# Lattice parameter b and maximum atomic spin moment in crystals of space group P2_12_12_1 that contain oxygen, calculated values

Below are 16 crystals of space group P2_12_12_1 that contain oxygen. The columns give their lattice parameter b and maximum atomic spin moment. These values come from PBE+U calculations in VASP.

| crystal | b (Å) | max. spin moment of an atom (μB) |
|---|---|---|
| Li2MnNiO3 | 6.00 | 4.49 |
| VFeGeO4 | 6.24 | 3.75 |
| MnFeSiO4 | 6.25 | 4.62 |
| NaLiMn2O3 | 6.37 | 4.50 |
| EuMnSiO4 | 6.45 | 6.72 |
| Na2MnFeO3 | 6.45 | 4.51 |
| Ni2Ag2O3 | 6.59 | 1.77 |
| SrMnSnO4 | 6.63 | 4.58 |
| CsRbFeO2 | 6.99 | 3.65 |
| RbNiBO3 | 7.00 | 1.78 |
| RbKFeO2 | 7.03 | 3.67 |
| NiAgSiO4 | 7.32 | 1.83 |
| SrMnTlO4 | 7.65 | 1.95 |
| RbSrVO4 | 7.71 | 0.00 |
| CaVTlO4 | 7.72 | 0.00 |
| Cs2RbMnO3 | 8.82 | 3.71 |

The lattice parameter b mostly falls as the maximum atomic spin moment grows. A few crystals may break this pattern. An exception: Cs2RbMnO3 has a maximum atomic spin moment of 3.71 μB, above the 1.77 μB of Ni2Ag2O3. Its lattice parameter b, 8.82 Å, is larger than the 6.59 Å of Ni2Ag2O3.